**On the transverse speed of sound, Poisson's ratio and volume per atom of crystals that contain lead**

For 18 crystals that contain lead, the transverse speed of sound, Poisson's ratio and volume per atom were calculated with SevenNet-0 in SevenNet, and the results are collected in the following table. The calculations do not establish that every one of these crystals can be made, and a number of them exist only on paper.

\begin{tabular}{lrrrr}
\hline
crystal & structure & transverse speed of sound (km/s) & Poisson's ratio & volume per atom (Å³) \\
\hline
Si2GePbO8 & C2/m & 3.9 & 0.3101 & 9.944 \\
HfSiGePbO8 & P-1 & 3.4 & 0.2970 & 11.109 \\
Co3PbC & Pm-3m & 1.8 & 0.3933 & 11.895 \\
NbAlPb2O6 & P4/mmm & 3.2 & 0.2812 & 12.679 \\
RuPbO3 & cubic perovskite & 1.4 & 0.4448 & 12.816 \\
Mn4Co8PbSb3 & Pm-3m & 1.5 & 0.4459 & 13.698 \\
CaTi2PbO6 & Pmm2 & 2.6 & 0.2660 & 13.730 \\
HfTiPb2O6 & P4mm & 2.2 & 0.3115 & 13.883 \\
BaHf2PbO6 & Amm2 & 2.9 & 0.2778 & 14.710 \\
BaHf2PbO6 & Pmm2 & 2.9 & 0.2788 & 14.734 \\
Nb2PbS & Imm2 & 1.7 & 0.4128 & 19.365 \\
Cs4Sn3PbF12 & Im-3m & 1.8 & 0.3327 & 22.510 \\
ZnAg2PbS4 & I-42m & 1.1 & 0.4412 & 24.339 \\
La2SnPbO2 & P4mm & 1.5 & 0.3639 & 24.486 \\
SiGe6Pb & Amm2 & 1.4 & 0.3906 & 25.792 \\
PbSnS2 & P4/mmm & 1.9 & 0.3176 & 25.961 \\
Si3Sn6Pb & Cm & 1.6 & 0.3694 & 31.809 \\
PbBi & P4/mmm & 0.7 & 0.4445 & 31.956 \\
\hline
\end{tabular}

In general, a higher transverse speed of sound is accompanied by a lower Poisson's ratio, although the relation is not strict. Comparison of Si2GePbO8 with CaTi2PbO6 shows a departure from this pattern. The transverse speed of sound of Si2GePbO8 is higher (3.9 km/s compared with 2.6 km/s), whereas its Poisson's ratio is higher (0.3101 compared with 0.2660). Of all entries, the Poisson's ratio of Mn4Co8PbSb3 is the highest, with 0.4459. The Poisson's ratio of CaTi2PbO6 is the lowest, with 0.2660.